# Calculated band gap, formation energy and density of crystals that contain phosphorus

Listed: 14 crystals that contain phosphorus, with their band gap, formation energy and density from r2SCAN calculations in VASP 6.6.1.

```
crystal	structure	band gap (eV)	formation energy (eV/atom)	density (g/cm³)
Cd2As3P	C2	0.741	-0.1458	5.40
In8As5P3	P2	0.418	-0.3819	5.25
In4PN3	P6_3mc	0.000	-0.0970	6.21
GaAlP2	Pmn2_1	1.889	-0.6307	3.23
In3AsPN	Imm2	0.000	-0.1433	5.66
Ca4Bi2PN	Amm2	0.000	-0.8920	4.86
AlIn4P5	R3m	1.390	-0.4239	4.32
Ga3InAs2P2	Cm	1.151	-0.4475	4.88
Al3GaPN3	P1	0.635	-1.0205	3.67
Ta2Nb2WMoP6	Amm2	0.000	-0.8859	9.12
Ga2SbAs2P	Imm2	0.000	-0.0681	4.82
Al3InP4	I-42m	2.013	-0.6501	3.07
In5As4P	R3m	0.218	-0.3843	5.38
Ga4SbAs2P	Pm	0.260	-0.3682	5.12
```

The density tends to be lower where the band gap is larger. An exception: the band gap of Cd2As3P is larger than that of Ga2SbAs2P (0.741 eV against 0.000 eV), but its density is higher (5.40 g/cm³ against 4.82 g/cm³). Of all entries, Ta2Nb2WMoP6 has the highest density and Al3InP4 the lowest: 9.12 g/cm³ and 3.07 g/cm³.